The following table gives Fermi velocity and formation energy for 10 crystals that contain titanium. The values were obtained from optB88-vdW calculations performed with CP2K. The values of mean atomic mass derive from the composition, not from the calculations.

```
crystal             mean Fermi velocity (×10⁵ m/s)  mean atomic mass (u)  formation energy (eV/atom)
Ti2SiGe (C2/m)                                3.16                  49.1                     -0.4343
TiTaC2 (P4/mmm)                               6.76                  63.2                     -0.9679
TiMo (CsCl type)                              4.07                  71.9                     -0.0651
TiAlIrW (F-43m)                               3.14                 112.7                     -0.3540
TiPd (R-3m)                                   3.12                  77.1                     -0.3880
TiTe (WC type)                                1.88                  87.7                     -0.5786
TiVCN (R3m)                                   4.12                  31.2                     -1.2316
TiN (rock salt)                               6.89                  30.9                     -2.0293
TiZn3 (Cu3Au type)                            3.47                  61.0                     -0.1910
TiMo (R-3m)                                   4.10                  71.9                      0.1302
```

Fermi velocity and mean atomic mass broadly run against each other in this set, with a higher Fermi velocity usually matched by a lower mean atomic mass. TiMo (R-3m) and Ti2SiGe run against this tendency. The Fermi velocity of TiMo (R-3m) is higher (4.10 ×10⁵ m/s against 3.16 ×10⁵ m/s), yet its mean atomic mass is higher (71.9 u against 49.1 u). A close agreement in Fermi velocity between Ti2SiGe (3.16 ×10⁵ m/s) and TiAlIrW (3.14 ×10⁵ m/s) is not reflected in their mean atomic mass, which is 49.1 u for Ti2SiGe and 112.7 u for TiAlIrW.